# Computed work function and density of states near the Fermi level for films that contain molybdenum

For 7 films that contain molybdenum, the work function and density of states near the Fermi level were calculated with LDA using PySCF and are given below. Before the calculations, each crystal structure was relaxed with PBE.

```
crystal	crystal structure	film	work function (eV)	DOS within 0.2 eV of the Fermi level (states/eV per atom)
NbMoAs2(010)	P2_1/m	5.2 Å	4.71	0.566
MoAsP(110)	Cmc2_1	12.4 Å	5.22	0.511
WMo(001)	–	9 Å, Mo at the surface	5.18	0.796
Ta2MoC3(001)	–	13 Å, Mo at the surface	4.72	0.410
W2Mo3(100)	C2/m	6.5 Å	4.55	1.088
TaW2Mo(001)	–	9 Å, Ta at the surface	5.29	0.711
WMoSi3Ge(110)	P4mm	9.2 Å	4.65	0.512
```

At the extremes of density of states near the Fermi level lie W2Mo3(100), with 1.088 states/eV per atom, and Ta2MoC3(001), with 0.410 states/eV per atom. The work function varies without a discernible dependence on the density of states near the Fermi level. Averaged over the 4 crystals that contain tungsten, the density of states near the Fermi level is 0.777 states/eV per atom. The remaining crystals average 0.496 states/eV per atom.